A survey of mean nearest-neighbour distance and work function in sheets that contain zirconium

For 8 sheets that contain zirconium, the mean nearest-neighbour distance and work function were calculated with PBEsol, using GPAW 26.7.0. The results are collected in the table that follows.

```
crystal,mean nearest-neighbour distance (Å),work function (eV)
ZrCl,2.604,3.9
ZrPbPBr,2.653,4.3
ZrHfSe10,2.545,4.9
Zr2TiWSe8,2.572,5.1
Zr2Ti2Te3Se5,2.610,5.1
Zr2HfWSe8,2.597,5.1
ZrWS4,2.445,5.4
ZrMo2S6,2.429,5.9
```

The spread in work function is bounded by ZrCl, at 3.9 eV, and ZrMo2S6, at 5.9 eV. As a rule, though not without exceptions, the work function falls as the mean nearest-neighbour distance rises.

The tendency does not hold everywhere. For Zr2Ti2Te3Se5, the mean nearest-neighbour distance is 2.610 Å, above the 2.545 Å of ZrHfSe10, but the work function of Zr2Ti2Te3Se5, 5.1 eV, is larger than that of ZrHfSe10, 4.9 eV. Similar mean nearest-neighbour distances of 2.604 Å and 2.597 Å conceal a clear difference in work function between ZrCl and Zr2HfWSe8: 3.9 eV compared with 5.1 eV.